We calculated the volume per atom, band gap, formation energy and density of 12 crystals that contain indium with r2SCAN, using VASP 6.6.1, and collect the values below.

| crystal | structure | volume per atom (Å³) | band gap (eV) | formation energy (eV/atom) | density (g/cm³) |
|---|---|---|---|---|---|
| Ga3InCd2S8 | C2 | 23.84 | 1.53 | −0.80 | 4.01 |
| Ga2InSbP2 | Imm2 | 24.54 | 0.37 | −0.32 | 4.94 |
| Al2Ga2InSb5 | R3m | 30.38 | 0.26 | −0.23 | 5.01 |
| AlGa3In2Sb6 | P3m1 | 31.13 | 0.00 | −0.20 | 5.32 |
| InAgSe2 | Pmn2_1 | 28.38 | 0.00 | −0.46 | 5.57 |
| ScIn2N3 | Cmc2_1 | 15.24 | 1.90 | −0.72 | 5.75 |
| Sc2InN3 | P-3m1 | 11.87 | 1.41 | −1.44 | 5.75 |
| In2BSb3 | Imm2 | 28.68 | 0.00 | 0.09 | 5.84 |
| In2AsP | Imm2 | 21.91 | 0.00 | −0.11 | 6.36 |
| InTlBi2 | P3m1 | 39.96 | 0.00 | 0.07 | 7.66 |
| In3Fe | P4_2/mnm | 20.86 | 0.37 | 0.14 | 7.97 |
| InAg | Fd-3m | 21.05 | 0.00 | 0.10 | 8.78 |

Crystals with a higher density mostly have a higher formation energy as well. An exception appears between Sc2InN3 (density 5.75 g/cm³, formation energy −1.44 eV/atom) and Ga2InSbP2 (density 4.94 g/cm³, formation energy −0.32 eV/atom). The density is higher for Sc2InN3, but its formation energy is lower. With densities of 5.75 g/cm³ and 5.84 g/cm³, Sc2InN3 and In2BSb3 are close in density. Their formation energies differ clearly, at −1.44 eV/atom and 0.09 eV/atom. Whether each of these crystals can actually be made is not settled by such calculations, and some are known only on paper.